Crystals that contain lithium, calculated mean nearest-neighbour distance and band gap

The following mean nearest-neighbour distance and band gap of 11 crystals that contain lithium come from calculations I ran in SIESTA with PBE. The mean atomic mass needs no calculation. I derived it from the formula of each crystal.

| crystal | structure | mean nearest-neighbour distance (Å) | band gap (eV) | mean atomic mass (u) |
|---|---|---|---|---|
| Li4SO | P4/mmm | 2.2178 | 2.715 | 12.6 |
| LiCu | R-3m | 2.6130 | 0.000 | 35.2 |
| Li2LuIn | Heusler | 2.9317 | 0.000 | 75.9 |
| LiF | wurtzite | 1.9026 | 7.391 | 13.0 |
| Li8ZrO6 | R-3 | 1.9584 | 4.830 | 16.2 |
| Li3N | P6_3/mmc | 2.0778 | 1.295 | 8.7 |
| Li3Zn2 | R-3m | 2.6253 | 0.000 | 30.3 |
| LiTaO3 | P6_322 | 2.0232 | 3.112 | 47.2 |
| LiGaSeS | I2_12_12_1 | 2.3948 | 2.400 | 46.9 |
| Li2Al4NiPt | R-3m | 2.5537 | 0.000 | 46.9 |
| LiCdP | half-Heusler | 2.6531 | 0.634 | 50.1 |

I see a general tendency for the band gap to decrease as the mean nearest-neighbour distance increases. The tendency does not hold for LiCdP and Li2Al4NiPt. Although LiCdP has the larger mean nearest-neighbour distance, 2.6531 Å compared with 2.5537 Å, its band gap of 0.634 eV is larger than the 0.000 eV of Li2Al4NiPt. The mean nearest-neighbour distance ranges from 1.9026 Å for LiF to 2.9317 Å for Li2LuIn.